**Table of density of states near the Fermi level and defect formation energy for point defects in crystals that contain tellurium**

Calculated here with r2SCAN+D3(BJ) in GPAW 26.7.0: density of states near the Fermi level and defect formation energy of 18 point defects in crystals that contain tellurium, one row per crystal.

| crystal | crystal structure | defect | DOS within 0.4 eV of the Fermi level (states/eV per atom) | defect formation energy (eV) |
|---|---|---|---|---|
| SnTe2 | CdI2 type | Sn-on-Te antisite, cell of 27 atoms | 0.521 | 0.84 |
| NiTeSe | P3m1 | H interstitial, cell of 28 atoms | 0.438 | 0.78 |
| TiMoTe2S2 | P-6m2 | S vacancy, cell of 23 atoms | 0.434 | 1.16 |
| TiSnTe2Se2 | Pm | Se vacancy (next to 2 Sn and 1 Ti), cell of 23 atoms | 0.395 | 1.48 |
| Hf4TaTe4S6 | P-3m1 | S interstitial, cell of 46 atoms | 0.387 | 2.85 |
| HfTeSe | P3m1 | Se vacancy, cell of 26 atoms | 0.385 | 4.27 |
| HfTe2 | CdI2 type | Hf vacancy, cell of 26 atoms | 0.363 | 4.95 |
| NbW3Te8 | Pm | Te vacancy (site 8 of 8), cell of 23 atoms | 0.345 | 2.09 |
| HfTaTe2S2 | P3m1 | Ta interstitial, cell of 25 atoms | 0.344 | 0.36 |
| ZrTeSe | P3m1 | Se vacancy, cell of 26 atoms | 0.326 | 3.75 |
| TiMoTe2Se2 | P3m1 | Te-on-Ti antisite, cell of 24 atoms | 0.283 | 4.13 |
| Sn2TeSe2S | Pm | S vacancy, cell of 23 atoms | 0.282 | 1.80 |
| HfSnTe2Se2 | Pm | Se vacancy (next to 1 Hf and 2 Sn), cell of 23 atoms | 0.268 | 1.81 |
| HfTiTe2Se2 | P3m1 | Te-on-Se antisite (next to 3 Ti), cell of 24 atoms | 0.244 | 0.73 |
| ZrHfTe2Se2 | P-3m1 | Zr-on-Hf antisite, cell of 24 atoms | 0.219 | -0.20 |
| HfSiTe | P4/nmm | Te-on-Si antisite, cell of 24 atoms | 0.212 | 0.85 |
| Sn2TeS3 | P3m1 | Te-on-Sn antisite (next to 6 S), cell of 24 atoms | 0.199 | 1.83 |
| Hf3Te3Se2S | P3m1 | Se-on-S antisite, cell of 36 atoms | 0.167 | 0.47 |

Knowing the density of states near the Fermi level of a crystal here says little about its defect formation energy. Looking down the density of states near the Fermi level column, the values run from 0.167 states/eV per atom for the Se-on-S antisite in Hf3Te3Se2S to 0.521 states/eV per atom for the Sn-on-Te antisite in SnTe2. The density of states near the Fermi level of the Te-on-Ti antisite in TiMoTe2Se2 is 0.283 states/eV per atom, close to the 0.282 states/eV per atom of the S vacancy in Sn2TeSe2S, yet the defect formation energy is 4.13 eV for one and 1.80 eV for the other. For the defect energies, atoms are exchanged with the pure elements and the defects are neutral.